Band gaps were calculated for 16 crystals that contain tin with HSEsol in VASP and are collected below. Structures relaxed beforehand with PBEsol. Mean atomic mass is not a calculated result. It follows from the formula.

```
crystal,structure,band gap (eV),mean atomic mass (u)
SnH4,Cmcm,0.000,24.5
SnSiO4,C222_1,4.779,35.1
GeSnO4,Cmmm,2.698,42.6
GeSn3O8,R-3,2.443,46.4
ZrHfTiSnO8,C222,4.644,47.0
HfTiSn2O8,I-42m,3.748,49.3
SnO2,P4_2/nmc,2.351,50.2
Ba3Ti2SnO9,Cmmm,3.744,51.4
TiSn3S8,R-3m,1.238,55.0
Si3Ge4Sn,P-4m2,0.734,61.7
EuSnN2,P3m1,0.000,74.7
Cu2ZnSnSe4,I-42m,0.536,78.4
TiSn3Te3SeS4,Cm,0.000,82.8
SiGe6Sn5,P3m1,0.000,88.1
Sn5Te3S2,I4/mmm,0.000,104.0
Ba3SnO,Pm-3m,0.000,109.3
```

Where the mean atomic mass is higher, the band gap is mostly smaller. Ba3Ti2SnO9 vs SnH4: the mean atomic mass of Ba3Ti2SnO9 is higher (51.4 u vs 24.5 u), its band gap larger (3.744 eV vs 0.000 eV). Contrary to the trend. GeSn3O8 and ZrHfTiSnO8: nearly equal mean atomic mass (46.4 u, 47.0 u), clearly different band gap (2.443 eV, 4.644 eV).